Set: 11 point defects in crystals that contain oxygen. Quantities: maximum atomic spin moment and maximum gap near the Fermi level. Source: BLYP calculations in VASP. Before these calculations, the geometries were relaxed with PBEsol.

| crystal | crystal structure | defect | max. spin moment of an atom (μB) | max. gap near the Fermi level (eV) |
|---|---|---|---|---|
| ScFeO3 | R32 | Sc vacancy, cell of 39 atoms | 3.66 | 0.4 |
| Zn3BeO4 | I-42m | Zn vacancy (site 1 of 2), cell of 31 atoms | 0.36 | 1.5 |
| NaLiNb2O6 | R3 | Li-on-Nb antisite (site 1 of 2), cell of 40 atoms | 0.66 | 2.0 |
| ZrHfTiGeO8 | Pm | 12.5% N | 0.52 | 0.8 |
| ZrSO | P2_13 | 12.5% N | 0.28 | 2.3 |
| CdSnO3 | R32 | Sn vacancy, cell of 29 atoms | 0.45 | 0.7 |
| LiNbO3 | R3c | Nb vacancy, cell of 39 atoms | 0.82 | 2.1 |
| WMoO6 | P4mm | O vacancy (next to 1 W), cell of 31 atoms | 0.00 | 0.5 |
| SrTiO3 | P4/mmm | 25% V, +1.5% biaxial strain in the (001) plane | 0.71 | 1.2 |
| LaYO3 | P-3m1 | 16.7% N | 0.47 | 3.5 |
| MgSiO3 | C2/m | Mg-on-Si antisite, cell of 30 atoms | 0.48 | 4.2 |

Sorting by maximum atomic spin moment does not sort the maximum gap near the Fermi level in any clear way. Of all entries, the Mg-on-Si antisite in MgSiO3 shows the largest maximum gap near the Fermi level, 4.2 eV. At the other end is the Sc vacancy in ScFeO3, with 0.4 eV.